We used the unnamed code with PBEsol to calculate the change in volume per atom, distance to the site's neighbours and maximum gap near the Fermi level of 6 point defects in crystals that contain platinum. The table shows the values.

| crystal | crystal structure | defect | change in volume (%) | mean distance to neighbours (Å) | max. gap near the Fermi level (eV) |
|---|---|---|---|---|---|
| PtS | P4_2/mmc | 12.5% As, −0.75% biaxial strain in the (001) plane | 1.70 | 2.3524 | 0.2 |
| Ti2Pt2SiGe | P-4m2 | Co-doped, cell of 24 atoms | -1.93 | 2.4233 | 0.8 |
| YPtSb | half-Heusler | Ag-doped, cell of 48 atoms | 0.58 | 2.8730 | 0.3 |
| ScPtSb | half-Heusler | Ca-doped, cell of 48 atoms | 0.75 | 2.8568 | 0.7 |
| Ca2PtO4 | Pbam | S-doped, cell of 28 atoms | 4.24 | 2.2602 | 0.8 |
| PtN2 | Pa-3 | Sn-doped, cell of 24 atoms | 2.39 | 2.1571 | 1.3 |

Where the distance to the site's neighbours is larger, the change in volume per atom is usually smaller. Compare Ag-doped YPtSb and Co-doped Ti2Pt2SiGe. The distance to the site's neighbours is 2.8730 Å for Ag-doped YPtSb and 2.4233 Å for Co-doped Ti2Pt2SiGe. The change in volume per atom of Ag-doped YPtSb, 0.58 %, is nevertheless larger than that of Co-doped Ti2Pt2SiGe, -1.93 %. At 4.24 %, the change in volume per atom of S-doped Ca2PtO4 is the largest in the set. The change in volume per atom of Co-doped Ti2Pt2SiGe is the smallest, at -1.93 %.